Crystals that contain tungsten: formation energy and density

The formation energy and density given here for 14 crystals that contain tungsten are computed values. They come from r2SCAN calculations carried out with VASP.

```
crystal          structure  formation energy (eV/atom)  density (g/cm³)
W2Si                 P-31m                       0.584             12.4
WSiO4                 Pmmm                      -2.288              7.9
Re2WO9               P-3m1                      -1.856              7.2
WMoSi4            I4_1/amd                      -0.385              8.1
WMo2O9                Cmmm                      -2.099              4.8
HfVW2O8              P-4m2                      -2.573              8.4
CrWO6                 Imma                      -1.764              4.8
WSnO5                 Pmm2                      -1.902              6.5
Nb2V3WC3                R3                      -0.501              8.5
TaW12Mo                P-1                      -0.036             18.3
Ta2W2Mo3              C2/m                      -0.099             14.8
WMoN2                P-3m1                      -0.387             12.7
AgWO3     cubic perovskite                      -1.593              9.5
WMoN2                   Cc                      -0.424             12.5
```

Averaged over the 7 crystals that contain oxygen, the density is 7.0 g/cm³. Averaged over the rest, it is 12.5 g/cm³. The density generally increases with the formation energy. This holds for most, though not necessarily all, of the crystals. CrWO6 and HfVW2O8 run against this trend. CrWO6 has the higher formation energy (-1.764 eV/atom against -2.573 eV/atom). Yet its density is lower, at 4.8 g/cm³ against 8.4 g/cm³.